## Calculated elastic constant C12, maximum zone-centre phonon frequency without LO shift and formation energy of crystals of three elements

For 11 crystals of three elements, the elastic constant C12, maximum zone-centre phonon frequency without LO shift and formation energy were calculated with MACE-MPA-0+D3(BJ) using MACE. The results are given below.

| crystal | structure | C12 (GPa) | max. phonon at Γ, no LO shift (cm⁻¹) | formation energy (eV/atom) |
|---|---|---|---|---|
| B6PN5 | P-6m2 | 348.2 | 1707 | -0.6340 |
| MoTeSe | P6_3mc | 32.8 | 305 | -0.4678 |
| GaAlSb2 | P-4m2 | 26.4 | 300 | -0.1026 |
| GaBi3O6 | R3 | 132.1 | 564 | -1.5332 |
| PbGeO3 | R32 | 117.4 | 649 | -1.4231 |
| SiSn3Se8 | P-3m1 | 33.8 | 340 | -0.3659 |
| La2Si2O7 | Fd-3m | 143.2 | 687 | -3.1356 |
| ZnSiN2 | R3m | 113.7 | 991 | -0.6362 |
| NaBiO3 | R3c | 73.8 | 671 | -1.3485 |
| GdScO3 | P3m1 | 156.2 | 541 | -3.6442 |
| CeSO | P3m1 | 48.2 | 380 | -2.6714 |

In most cases, a higher elastic constant C12 goes with a higher maximum zone-centre phonon frequency without LO shift. GdScO3 and ZnSiN2 run against this tendency: GdScO3 has the higher elastic constant C12 (156.2 GPa against 113.7 GPa), yet its maximum zone-centre phonon frequency without LO shift is lower (541 cm⁻¹ against 991 cm⁻¹). The tendency also fails for GaBi3O6 relative to NaBiO3. With a higher elastic constant C12 of 132.1 GPa compared with 73.8 GPa, GaBi3O6 nevertheless shows a lower maximum zone-centre phonon frequency without LO shift, 564 cm⁻¹ against 671 cm⁻¹. At 348.2 GPa, the elastic constant C12 of B6PN5 is the highest in the set. That of GaAlSb2, 26.4 GPa, is the lowest.